## Computed maximum shift of a host atom and outward shift of the neighbours of selected point defects in crystals that contain cobalt

For 17 point defects in crystals that contain cobalt, the maximum shift of a host atom and outward shift of the neighbours were calculated with VASP at the PBEsol level. The results are given in the table.

\begin{tabular}{lrrrr}
\hline
crystal & crystal structure & defect & max. shift of a host atom (Å) & mean outward shift of neighbours (Å) \\
\hline
AlCoNiRu & F-43m & Ni-on-Co antisite, cell of 32 atoms & 0.00 & 0.00 \\
CoNi3Pd4 & R-3m & Ni-on-Co antisite, cell of 32 atoms & 0.02 & 0.01 \\
CoMo15 & Pm-3m & Mo vacancy (site 2 of 4), cell of 31 atoms & 0.03 & -0.02 \\
VCoSi & I-4m2 & V vacancy, −1\% biaxial strain in the (001) plane, cell of 23 atoms & 0.05 & -0.03 \\
CoCu & R-3m & Cu vacancy, cell of 31 atoms & 0.05 & -0.04 \\
Co3NiSi8 & Cmmm & Co vacancy (site 2 of 2), cell of 23 atoms & 0.05 & -0.03 \\
LiCoAs & P4/nmm & Li vacancy, cell of 23 atoms & 0.08 & 0.00 \\
BaCoO3 & P6\_3/mmc & Ba vacancy, cell of 29 atoms & 0.09 & 0.05 \\
V2CoNiSi2 & P-4m2 & Co-on-Si antisite, cell of 24 atoms & 0.09 & 0.08 \\
CoPtSi4 & R-3m & Co-on-Pt antisite, cell of 24 atoms & 0.14 & -0.13 \\
CoSi2 & R-3m & Si-on-Co antisite, −2.25\% biaxial strain in the (111) plane, cell of 24 atoms & 0.14 & 0.14 \\
Co2NiSi6 & P-3m1 & Co vacancy, cell of 35 atoms & 0.17 & -0.05 \\
InCo3SnS2 & R-3m & S-on-Sn antisite, cell of 28 atoms & 0.19 & -0.05 \\
Al6CoRu3 & P3m1 & Al vacancy (site 2 of 6), cell of 29 atoms & 0.21 & -0.05 \\
CoIrSi2 & P2\_1 & Si-on-Co antisite, cell of 32 atoms & 0.30 & 0.04 \\
CoPt3O6 & Cmmm & Pt vacancy (4-fold site), cell of 29 atoms & 0.31 & 0.01 \\
Al4CoRu & R-3m & Al vacancy (10-fold site), cell of 23 atoms & 1.01 & -0.09 \\
\hline
\end{tabular}

No clear relation between the maximum shift of a host atom and the outward shift of the neighbours is apparent in this table.